## Calculated electron affinity, mean nearest-neighbour distance and ionisation energy of films with (100) faces

The following electron affinity, mean nearest-neighbour distance and ionisation energy of 9 films with (100) faces come from calculations I ran in VASP 6.6.1 with r2SCAN.

| crystal | crystal structure | film | electron affinity (eV) | mean nearest-neighbour distance (Å) | ionisation energy (eV) |
|---|---|---|---|---|---|
| KMgBi(100) | P4/nmm | 9.7 Å | 2.63 | 3.114 | 3.53 |
| ZnCdTe2(100) | Pmn2_1 | 6.8 Å | 3.31 | 2.650 | 5.70 |
| CsCrCl3(100) | C2/m | 12.4 Å | 2.71 | 2.631 | 3.57 |
| CdHgS2(100) | Pmn2_1 | 8.5 Å | 4.44 | 2.492 | 6.14 |
| Al2Ga3As5(100) | I-4m2 | 6.0 Å | 4.85 | 2.439 | 5.40 |
| NaSbO3(100) | Pnma | 8.2 Å | 4.95 | 1.998 | 6.46 |
| TiSiO4(100) | C2/m | 4.4 Å | 4.29 | 1.785 | 6.22 |
| ZnSiN2(100) | Pna2_1 | 5.2 Å | 3.00 | 1.714 | 5.61 |
| NaBF4(100) | Cmcm | 6.8 Å | 0.95 | 1.547 | 9.93 |

I find the largest value of mean nearest-neighbour distance for KMgBi(100), 3.114 Å, and the smallest for NaBF4(100), 1.547 Å. Crystals with a larger mean nearest-neighbour distance mostly have a lower ionisation energy. ZnCdTe2(100) goes against this. Its mean nearest-neighbour distance is larger than that of Al2Ga3As5(100) (2.650 Å against 2.439 Å), yet its ionisation energy is higher (5.70 eV against 5.40 eV).